**Computed values for crystals with the fluorite structure: maximum zone-centre phonon frequency without LO shift, lattice parameter a and minimum optical phonon frequency**

The following table gathers 16 crystals with the fluorite structure. For each of them, the maximum zone-centre phonon frequency without LO shift, lattice parameter a and minimum optical phonon frequency were obtained by calculation with PBE in Quantum ESPRESSO.

\begin{tabular}{lrrr}
\hline
crystal & max. phonon at Γ, no LO shift (cm⁻¹) & a (Å) & min. optical phonon at Γ (cm⁻¹) \\
\hline
ZrS2 & 257.2 & 6.2610 & 138 \\
NiCu2 & 255.5 & 5.4816 & 177 \\
BaF2 & 230.3 & 6.2720 & 165 \\
BaH2 & 742.4 & 6.3412 & 513 \\
PbCl2 & 166.5 & 7.0602 & 61 \\
NiSi2 & 312.6 & 5.4463 & 297 \\
LiGa2 & 394.9 & 5.9940 & 103 \\
HgF2 & 216.8 & 5.6510 & 165 \\
RuSi2 & 249.8 & 5.6748 & 248 \\
ZnF2 & 343.4 & 5.0719 & 168 \\
ZrO2 & 549.8 & 5.1167 & 219 \\
SnO2 & 503.4 & 5.1498 & 295 \\
SrBr2 & 107.2 & 7.4484 & 95 \\
ZrSe2 & 150.2 & 6.5957 & 115 \\
BeF2 & 460.2 & 4.5708 & -348 \\
SrCl2 & 171.1 & 7.0395 & 126 \\
\hline
\end{tabular}

The lattice parameter a spans a range from 4.5708 Å for BeF2 up to 7.4484 Å for SrBr2. Crystals with a larger lattice parameter a tend to have a lower maximum zone-centre phonon frequency without LO shift, though the rule is not without exceptions. Compare BaH2 with NiCu2. The lattice parameter a is 6.3412 Å for BaH2 and 5.4816 Å for NiCu2, so that of BaH2 is larger. Even so, the maximum zone-centre phonon frequency without LO shift of BaH2, 742.4 cm⁻¹, is higher than that of NiCu2, 255.5 cm⁻¹. ZrS2 and HgF2 also do not follow the tendency. With 6.2610 Å, the lattice parameter a of ZrS2 is larger than the 5.6510 Å of HgF2, while the maximum zone-centre phonon frequency without LO shift of ZrS2, 257.2 cm⁻¹, is higher than that of HgF2, 216.8 cm⁻¹. Consider the series ZrO2 5.1167 Å, ZrS2 6.2610 Å, ZrSe2 6.5957 Å. One element is replaced by the next one down its group, and each time the lattice parameter a increases. ZrS2 and BaH2 have nearly the same lattice parameter a, 6.2610 Å and 6.3412 Å, but clearly different maximum zone-centre phonon frequency without LO shift: 257.2 cm⁻¹ for ZrS2 and 742.4 cm⁻¹ for BaH2. If we separate the 4 crystals that contain fluorine from the rest, the mean lattice parameter a is 5.3914 Å in the first group and 6.1341 Å in the second. The reader should read any negative entry in the table as an imaginary frequency, and an imaginary frequency means that the structure, as given, is not stable.